Minimum optical phonon frequency and elastic constant C13 of crystals that contain iron

Here we look at 9 crystals that contain iron. For each one, the minimum optical phonon frequency and elastic constant C13 were calculated with MACE-MPA-0, using MACE.

| crystal | structure | min. optical phonon at Γ (cm⁻¹) | C13 (GPa) |
|---|---|---|---|
| AlFeO3 | R32 | 146.18 | 81 |
| Fe2NiPt | I4/mmm | 142.54 | 155 |
| FeNiPd2 | P4/mmm | 123.92 | 141 |
| TiFe2Co2Ni7 | P-4m2 | 112.14 | 162 |
| MnFe2Co2Ni7 | P-4m2 | 110.07 | 151 |
| FeNi3Ir3Ge | P4mm | 94.24 | 193 |
| Fe3Ni3Sn2 | P-6m2 | 84.84 | 91 |
| MnFe4CoNi2 | P4/mmm | −47.44 | 143 |
| SrFe2SnO6 | P4/mmm | −171.38 | 123 |

The elastic constant C13 ranges from 81 GPa for AlFeO3 up to 193 GPa for FeNi3Ir3Ge. Sorting the table by minimum optical phonon frequency does not put the elastic constant C13 into any recognisable order. Look out for any negative numbers in this table. By convention, a negative phonon frequency represents an imaginary one, and that means the structure is not stable as it stands.